This table holds calculated electron affinity, ionisation energy and minimum direct gap for 7 films with (11-20) faces that contain arsenic. The method is SCAN, and the program is VASP 6.6.1. Before these calculations, the structures had been relaxed with r2SCAN.

<table>
<tr><th>crystal</th><th>crystal structure</th><th>film</th><th>electron affinity (eV)</th><th>ionisation energy (eV)</th><th>minimum direct gap (eV)</th></tr>
<tr><td>BaAgAs(11-20)</td><td>P6_3/mmc</td><td>11.4 Å</td><td>3.330</td><td>3.518</td><td>0.2</td></tr>
<tr><td>KSn2AsBr2(11-20)</td><td>P-6m2</td><td>4.2 Å</td><td>3.196</td><td>4.604</td><td>1.6</td></tr>
<tr><td>NaBeAs(11-20)</td><td>P6_3/mmc</td><td>9.6 Å</td><td>2.844</td><td>4.758</td><td>1.9</td></tr>
<tr><td>AlGa2Sb2As(11-20)</td><td>P3m1</td><td>6.4 Å</td><td>4.742</td><td>5.036</td><td>0.5</td></tr>
<tr><td>In2AsP(11-20)</td><td>R3m</td><td>4.2 Å</td><td>3.528</td><td>5.438</td><td>2.0</td></tr>
<tr><td>B3AsP2(11-20)</td><td>P3m1</td><td>9.8 Å</td><td>4.942</td><td>5.637</td><td>1.1</td></tr>
<tr><td>Al3Ga2As5(11-20)</td><td>R3m</td><td>4.0 Å</td><td>3.664</td><td>5.711</td><td>2.2</td></tr>
</table>

The electron affinity ranges from 2.844 eV for NaBeAs(11-20) up to 4.942 eV for B3AsP2(11-20). Crystals with a larger electron affinity mostly have a higher ionisation energy too. NaBeAs(11-20) and BaAgAs(11-20) are one counterexample. The electron affinity of BaAgAs(11-20) (3.330 eV) is larger than that of NaBeAs(11-20) (2.844 eV), but the ionisation energy of BaAgAs(11-20) (3.518 eV) is lower than that of NaBeAs(11-20) (4.758 eV).